### Calculated maximum gap near the Fermi level and change in volume per atom of point defects in crystals that contain tin

Calculated values of the maximum gap near the Fermi level and change in volume per atom for 6 point defects in crystals that contain tin are summarized below. The calculations used PBE+D3(BJ) as implemented in GPAW.

| crystal | crystal structure | defect | max. gap near the Fermi level (eV) | change in volume (%) |
|---|---|---|---|---|
| GeSnS4 | P3m1 | In-doped, cell of 24 atoms | 0.237 | −1.208 |
| ZnSnSe2 | R3m | 14.3% Al | 0.507 | −0.093 |
| SnSeS | P3m1 | Bi-doped, cell of 24 atoms | 0.280 | 0.711 |
| SrSnNCl | R3m | 25% Tl | 0.230 | −1.857 |
| Sn2SeS3 | P3m1 | Te-doped, cell of 24 atoms | 0.531 | 2.457 |
| Sn3Se4S2 | P3m1 | 12.5% Cl | 0.410 | 1.599 |

In general, the maximum gap near the Fermi level is larger where the change in volume per atom is larger, with some exceptions. Bi-doped SnSeS runs against this trend. Its change in volume per atom is larger than that of ZnSnSe2 with 14.3% Al (0.711 % against −0.093 %), yet its maximum gap near the Fermi level is smaller (0.280 eV against 0.507 eV). The maximum gap near the Fermi level ranges from 0.230 eV for SrSnNCl with 25% Tl to 0.531 eV for Te-doped Sn2SeS3.